**Crystals that contain titanium: densities**

The table below lists the densities of 12 crystals that contain titanium, calculated with PBE in VASP 6.6.1. The mean atomic mass column needs no calculation of the crystal. The formula fixes it.

```
crystal      structure  density (g/cm³)  mean atomic mass (u)
TiS             P4/nmm              4.0                    40
ZrTi2VO8          Cmm2              4.5                    30
Ti5CN4            I4/m              5.3                    31
Ti3NiPd4Si8         Pm              6.0                    53
ZrTi2V2N5           Cm              6.0                    36
TiAl4W            Amm2              6.0                    57
Zr2Ti3N5          C2/m              6.1                    40
Ti4Pd3PtSi8         Pm              6.5                    58
BaSrHfTiO6         I-4              6.7                    55
Zr3TiN4           R-3m              6.8                    47
TiTaAl2         P4/mmm              7.2                    71
Hf3Ti2Ta3         Pmmm             12.6                   147
```

- The highest density in the table belongs to Hf3Ti2Ta3 (12.6 g/cm³), the lowest to TiS (4.0 g/cm³).
- In most cases a crystal with a higher density than another also has a higher mean atomic mass.
- Not every pair follows this. For Zr3TiN4 and TiAl4W the density is 6.8 g/cm³ and 6.0 g/cm³, and the mean atomic mass is 47 u and 57 u, so Zr3TiN4 has the higher density but the lower mean atomic mass.
- TiAl4W has heavier atoms, yet it is less dense than Zr3TiN4. The reason is that its atoms take up more room, 15.5 Å³ against 11.5 Å³ per atom, and density is mean atomic mass over volume per atom.